For 8 crystals that contain magnesium, the effective hole mass, band gap and effective electron mass were calculated with LDA using CP2K 2026.2 and are given below. Prior to these calculations, the structures were relaxed with HSE06.

| crystal | structure | hole mass (mₑ) | band gap (eV) | electron mass (mₑ) |
|---|---|---|---|---|
| MgHgTe2 | I-42d | 0.2 | 0.654 | 0.1 |
| MgSiSb2 | I-42d | 0.1 | 0.916 | 0.1 |
| MgSiSbAs | I2_12_12_1 | 0.2 | 0.731 | 0.1 |
| MgSiSbAs | P-4 | 0.2 | 1.052 | 0.1 |
| Mg2CdSeS2 | Cmc2_1 | 0.5 | 1.999 | 0.2 |
| MgSiAs2 | I-42d | 0.2 | 1.435 | 0.3 |
| MgZn3C4N8 | R-3m | 0.7 | 1.954 | 0.6 |
| Mg3ZnC4N8 | R-3m | 0.9 | 2.417 | 0.6 |

A general tendency is observed for the band gap and the effective electron mass to rise together. The tendency is not followed by Mg2CdSeS2 and MgSiAs2. Although the band gap of Mg2CdSeS2 is larger (1.999 eV against 1.435 eV), its effective electron mass is smaller than that of MgSiAs2 (0.2 mₑ against 0.3 mₑ).